### Computed density, effective electron mass, band gap and volume per atom across crystals that contain lithium

This brief covers 11 crystals that contain lithium. Their density, effective electron mass, band gap and volume per atom were calculated with PBE, run in Quantum ESPRESSO 7.5.

\begin{tabular}{lrrrrr}
\hline
crystal & structure & density (g/cm³) & electron mass (mₑ) & band gap (eV) & volume per atom (Å³) \\
\hline
NaLiMgC2O6 & R3 & 2.449 & 1.255 & 4.238 & 10.7 \\
LiI & NiAs type & 4.100 & 0.295 & 4.234 & 27.1 \\
Na3LiC2O6 & Cm & 2.231 & 0.668 & 3.816 & 12.2 \\
CsRbLi4I6 & C2/m & 3.740 & 0.321 & 3.620 & 37.3 \\
Li2TaSbO6 & R-3 & 6.335 & 0.637 & 2.938 & 10.8 \\
Li2Te & antifluorite & 3.417 & 0.359 & 2.499 & 22.9 \\
Li16Sb2N8O & R-3 & 3.000 & 0.432 & 2.443 & 9.9 \\
Li2TaNbO6 & P4/m & 5.506 & 0.466 & 2.071 & 11.6 \\
Li2HgSi2O6 & R-3 & 4.130 & 0.425 & 1.579 & 13.4 \\
NaLiIr2O4 & P2/m & 9.104 & 1.213 & 1.317 & 10.9 \\
LiBiO3 & C2/c & 6.167 & 0.382 & 0.935 & 14.2 \\
\hline
\end{tabular}

The density and the band gap broadly run in opposite directions: crystals with a higher density generally have a smaller band gap. For LiI and Li16Sb2N8O the order is different: LiI has the higher density (4.100 g/cm³ versus 3.000 g/cm³), while its band gap (4.234 eV) is larger than that of Li16Sb2N8O (2.443 eV). Another exception is Li2TaSbO6. Although it has a higher density than Li2HgSi2O6 (6.335 g/cm³ compared with 4.130 g/cm³), its band gap of 2.938 eV is larger than the 1.579 eV found for Li2HgSi2O6. Values of density range from 2.231 g/cm³ for Na3LiC2O6 to 9.104 g/cm³ for NaLiIr2O4.